The table below lists the calculated mean nearest-neighbour distance and density of 10 crystals of space group Pm-3m, obtained with r2SCAN in VASP. Note on the columns: the mean atomic mass is derived from the formula, not from the calculations.

```
crystal,mean atomic mass (u),mean nearest-neighbour distance (Å),density (g/cm³)
CsK3F4,41,2.78,3.151
Al4As3P,45,2.60,4.281
MgPb3S4,97,2.92,6.457
Cd3SiO,76,2.47,6.686
Lu3ScSb4,132,3.02,7.997
Fe3GeC,50,2.01,8.236
Nb15Al,89,2.84,8.255
Hf3GeO8,61,2.13,9.890
Bi,209,3.25,10.109
W3SnC,136,2.27,15.322
```

The highest density in the table belongs to W3SnC (15.322 g/cm³), and the lowest to CsK3F4 (3.151 g/cm³). Looking down the table, the crystals with a higher mean atomic mass mostly show a higher density as well. Not every crystal follows this pattern. Compare MgPb3S4 and Fe3GeC, whose mean atomic mass values are 97 u and 50 u, respectively. Although the mean atomic mass of MgPb3S4 is higher, its density (6.457 g/cm³) is lower than that of Fe3GeC (8.236 g/cm³). The heavier atoms of MgPb3S4 would on their own make it denser than Fe3GeC. What tips the balance is the space they occupy: 24.89 Å³ per atom for MgPb3S4, against 10.17 Å³ for Fe3GeC. With density given by mean atomic mass over volume per atom, that difference accounts for the result.